In this section we turn to 11 crystals of space group Pmn2_1 that contain tellurium, whose formation energy, density and lattice parameter a were calculated with PBE+D3(BJ) using GPAW 26.7.0 and are set out in the table below.

```
crystal    formation energy (eV/atom)  density (g/cm³)   a (Å)
NbWTe4                        −0.2741              8.8  3.4960
WTe2                          −0.0937              9.9  3.4818
WMoTe2Se2                     −0.3389              8.4  3.3466
BiSbTe4                       −0.0457              7.4  4.1469
NbBiTe3Se                     −0.2461              7.3  3.7276
WMoTe4                        −0.1771              9.0  3.4765
VReTeS3                       −0.7344              7.0  3.1823
VBiTe4                        −0.1423              7.5  3.7347
WMoTe3S                       −0.3333              8.5  3.3988
TiMoTe4                       −0.4083              7.5  3.4055
TaBiTe4                       −0.1575              8.2  3.8634
```

Of the crystals listed, BiSbTe4 has the largest lattice parameter a, 4.1469 Å, and VReTeS3 the smallest, at 3.1823 Å. The formation energy and the lattice parameter a tend to go together: where the formation energy is higher, the lattice parameter a is mostly larger as well. Compare WTe2 and NbBiTe3Se. Although the formation energy of WTe2 is higher (−0.0937 eV/atom against −0.2461 eV/atom), its lattice parameter a (3.4818 Å) is smaller than the 3.7276 Å of NbBiTe3Se. Among the 4 crystals that contain bismuth, the lattice parameter a is 3.8681 Å on average, while the remaining crystals give a mean of 3.3982 Å.